Crystals of space group R3, minimum direct gaps from calculation

For 10 crystals of space group R3, the minimum direct gaps given below were calculated with HSEsol using VASP. Structures had previously been relaxed with PBE. The mean atomic mass is not a calculated result but follows from the chemical formula.

```
crystal     minimum direct gap (eV)  mean atomic mass (u)
LaTaPb2O6                      3.36                    83
ScBi3O6                        3.29                    77
AlBi3O6                        3.49                    75
LaScAlBiO6                     3.66                    52
ZrFe2PbO6                      2.79                    51
ScIn3O6                        3.45                    49
Li2WSnO6                       4.14                    41
Li2ZrWO6                       4.50                    38
ScAlGa2O6                      5.44                    31
AlB5N6                         6.91                    14
```

In most cases the minimum direct gap is smaller where the mean atomic mass is higher. Although the mean atomic mass of LaTaPb2O6 is higher than that of ZrFe2PbO6 (83 u against 51 u), its minimum direct gap is larger (3.36 eV against 2.79 eV). Of the crystals listed, AlB5N6 has the largest minimum direct gap (6.91 eV) and ZrFe2PbO6 the smallest minimum direct gap (2.79 eV). The mean minimum direct gap is 4.88 eV for the 4 crystals that contain aluminium and 3.59 eV for the remainder.